# Computed maximum atomic spin moment and volume per atom for a set of crystals that contain copper

We compute the maximum atomic spin moment and volume per atom of 8 crystals that contain copper with PBE+U, using VASP, and collect the results in the table below. We obtain the mean atomic mass from the chemical formula, not from the calculations.

| crystal | max. spin moment of an atom (μB) | mean atomic mass (u) | volume per atom (Å³) |
|---|---|---|---|
| Gd4CuSn8 (Pmm2) | 6.94 | 126 | 26.1 |
| Gd2CuGe2O8 (Cm) | 6.84 | 50 | 12.8 |
| LaEuMgCu11 (Pmc2_1) | 6.70 | 72 | 15.9 |
| CaFeCuF7 (C2/c) | 4.41 | 29 | 13.8 |
| FeNi4CuO8 (F-43m) | 4.18 | 34 | 10.3 |
| Na8Mn2Cu3O10 (Cm) | 3.80 | 28 | 13.9 |
| RbFeCu2O3 (Pnma) | 3.65 | 45 | 17.3 |
| Zr2CoCu2F14 (C2/m) | 2.81 | 33 | 14.1 |

The maximum atomic spin moment ranges from 2.81 μB for Zr2CoCu2F14 to 6.94 μB for Gd4CuSn8. A higher mean atomic mass mostly goes with a larger maximum atomic spin moment in this set. The trend does not hold for RbFeCu2O3 and CaFeCuF7. Although the mean atomic mass of RbFeCu2O3 is higher (45 u against 29 u), its maximum atomic spin moment is smaller (3.65 μB against 4.41 μB).